We ran r2SCAN in the unnamed code on 18 sodium-doped crystals. What came out is the change in volume per atom, maximum gap near the Fermi level and distance to the site's neighbours you see in the table.

```
crystal	crystal structure	defect	change in volume (%)	max. gap near the Fermi level (eV)	mean distance to neighbours (Å)
PbTe	rock salt	Na-doped, cell of 32 atoms	-1.17	1.026	3.258
Pb5Te3Se2	R-3m	Na-doped, cell of 30 atoms	-1.25	1.069	3.122
AgI	zinc blende	Na-doped, cell of 32 atoms	1.31	1.927	3.028
CaMgZn4As4	P2/m	Na-doped, cell of 40 atoms	-0.36	0.620	2.976
LiInTe2	I-42d	Na-doped, cell of 32 atoms	2.05	1.876	2.969
VAg3Te4	P-43m	Na-doped, cell of 32 atoms	3.67	0.514	2.942
CdSbS2Br	C2/m	Na-doped, cell of 30 atoms	-0.26	1.889	2.846
SnS	Pnma	Na-doped, cell of 32 atoms	-2.26	0.971	2.803
CdS	zinc blende	Na-doped, cell of 32 atoms	0.49	1.689	2.662
KPd2O3	R-3m	Na-doped, cell of 48 atoms	-1.18	0.486	2.635
MgIn2S4	spinel	Na-doped, cell of 28 atoms	1.78	2.247	2.613
TaNO	C2/m	Na-doped, cell of 48 atoms	3.48	1.336	2.524
CaO2	C2/c	Na-doped, cell of 54 atoms	0.05	3.529	2.453
ZrO2	P2_1/c	Na-doped, cell of 24 atoms	1.82	3.201	2.327
Mg2PN3	Cmc2_1	Na-doped, cell of 48 atoms	1.00	4.205	2.275
Li2ScInO4	I-4m2	Na-doped, cell of 32 atoms	1.62	3.575	2.242
MgGeO3	R-3	Na-doped, cell of 40 atoms	1.61	4.678	2.226
SrTiO3	I4/mcm	Na-doped, cell of 40 atoms	2.96	2.344	2.142
```

Which crystal has the largest distance to the site's neighbours? That's Na-doped PbTe, at 3.258 Å. The smallest belongs to Na-doped SrTiO3, at 2.142 Å. Now compare the distance to the site's neighbours with the maximum gap near the Fermi level. A larger distance to the site's neighbours mostly comes with a smaller maximum gap near the Fermi level. But look at Na-doped AgI and Na-doped KPd2O3. Na-doped AgI has the larger distance to the site's neighbours, 3.028 Å against 2.635 Å. Yet its maximum gap near the Fermi level is larger: 1.927 eV against 0.486 eV. The distance to the site's neighbours of Na-doped KPd2O3 is 2.635 Å. For Na-doped MgIn2S4 it's 2.613 Å. Almost the same. But the maximum gap near the Fermi level is 0.486 eV for one and 2.247 eV for the other. Average the distance to the site's neighbours over the 4 crystals that contain tellurium. You get 3.073 Å. Over the rest, 2.554 Å.